Minimum optical phonon frequency, shear modulus, volume per atom and Debye temperature for a set of crystals of three elements

The table below gives minimum optical phonon frequency, shear modulus, volume per atom and Debye temperature for 11 crystals of three elements, calculated with SevenNet-0 using SevenNet 0.13.0.

| crystal | structure | min. optical phonon at Γ (cm⁻¹) | shear modulus (GPa) | volume per atom (Å³) | elastic Debye temperature (K) |
|---|---|---|---|---|---|
| YPtBi | P4_2/mmc | 59.09 | 21 | 26.18 | 162.36 |
| Si3Sn6Pb | Cm | 37.90 | 13 | 31.81 | 168.48 |
| Ca3SnSe | Pm-3m | 18.32 | 23 | 31.86 | 277.32 |
| Ti2MoGe2 | P4/mbm | 65.56 | 45 | 15.88 | 336.31 |
| TiSiO4 | C222_1 | 25.78 | 22 | 19.48 | 399.94 |
| Hf2SiN4 | Cc | 74.09 | 78 | 11.81 | 434.56 |
| Mg2Ni3B | R-3m | 42.60 | 51 | 11.84 | 446.10 |
| ZrNiO3 | R-3 | 144.86 | 56 | 11.77 | 466.02 |
| Al6P5N | C222 | 130.85 | 36 | 18.64 | 482.30 |
| LiScO2 | Pnma | 101.11 | 40 | 12.02 | 541.57 |
| Y4AlN5 | I4/mmm | −341.93 | 95 | 13.78 | 574.43 |

As a rule, the Debye temperature is higher where the shear modulus is higher. This is a tendency, not a strict law. Compare Hf2SiN4 with LiScO2. Although Hf2SiN4 has the higher shear modulus (78 GPa, against 40 GPa), its Debye temperature of 434.56 K is lower than the 541.57 K of LiScO2. On average, the Debye temperature is 497.10 K for the 3 crystals that contain nitrogen, and 349.76 K for the rest. The highest Debye temperature here is that of Y4AlN5, 574.43 K, and the lowest is that of YPtBi, 162.36 K. Negative entries in the phonon frequency table are how we record imaginary frequencies. An imaginary frequency means the structure is not stable in this form.